# The bulk modulus, formation energy and shear modulus of crystals that contain boron

For 11 crystals that contain boron, the following table gives the bulk modulus, formation energy and shear modulus. All values were calculated with MACE-MPA-0, using MACE 0.3.16.

| crystal | structure | bulk modulus (GPa) | formation energy (eV/atom) | shear modulus (GPa) |
|---|---|---|---|---|
| Al2GaB3Sb6 | P3m1 | 67 | 0.25 | 27 |
| GaB3SbP3 | R3m | 109 | 0.01 | 41 |
| GaB2AsN4 | Pm | 181 | -0.12 | 71 |
| PtRh5B6 | R32 | 285 | -0.37 | 96 |
| CaHfB4C4 | P4/m | 212 | -0.30 | 97 |
| B5AsP2N2 | Cm | 187 | -0.19 | 107 |
| B12SbP | R3m | 186 | -0.04 | 108 |
| NbAlB4 | Pmmm | 282 | -0.37 | 137 |
| CoNiMo6B6 | C2/m | 363 | -0.51 | 177 |
| Ta2WB6 | R-3m | 254 | -0.50 | 186 |
| ScTaB4 | Pmmm | 259 | -0.87 | 214 |

On the whole, the bulk modulus is lower where the formation energy is higher, though the tendency is not without exceptions. Compare PtRh5B6 with ScTaB4. The formation energy of PtRh5B6 is -0.37 eV/atom, that of ScTaB4 -0.87 eV/atom, and yet the bulk modulus of PtRh5B6 (285 GPa) is higher than that of ScTaB4 (259 GPa). Looking down the column for formation energy, we find the highest value for Al2GaB3Sb6 (0.25 eV/atom) and the lowest for ScTaB4 (-0.87 eV/atom).